**Band gaps in a set of crystals that contain zirconium**

The following table holds calculated values. It gives the band gaps for 11 crystals that contain zirconium. The calculations used r2SCANh in VASP. The crystal structures had been relaxed beforehand with a different method, r2SCAN. The column for mean atomic mass needs no calculation. It is taken from the chemical formula.

| crystal | structure | band gap (eV) | mean atomic mass (u) |
|---|---|---|---|
| MgZrTiO5 | Amm2 | 4.3 | 30.42 |
| ZrVF6 | Fm-3m | 2.7 | 32.02 |
| ZrTiO4 | P2_1 | 3.8 | 33.85 |
| ZrGeO4 | P2_1 | 4.8 | 37.98 |
| BaZrTiSnO6 | P4mm | 2.2 | 49.11 |
| Rb2ZrCl6 | Fm-3m | 4.8 | 52.76 |
| Ba4ZrTiSn2O12 | I4/mmm | 3.7 | 55.89 |
| ZrSnSe2S2 | Cm | 0.7 | 72.00 |
| ZrTiPd2Sn2 | P-4m2 | 1.0 | 98.23 |
| Zr3TiPd4Sn4 | P-43m | 1.0 | 101.84 |
| ZrPdSn | half-Heusler | 0.9 | 105.45 |

The mean band gap is 1.6 eV for the 6 crystals that contain tin. It is 4.1 eV for all other crystals. As a rule, a larger band gap goes with a lower mean atomic mass in this table. Rb2ZrCl6 and ZrVF6 form an exception. Rb2ZrCl6 has the larger band gap of the two, with 4.8 eV against 2.7 eV. Its mean atomic mass, however, is higher, with 52.76 u against 32.02 u.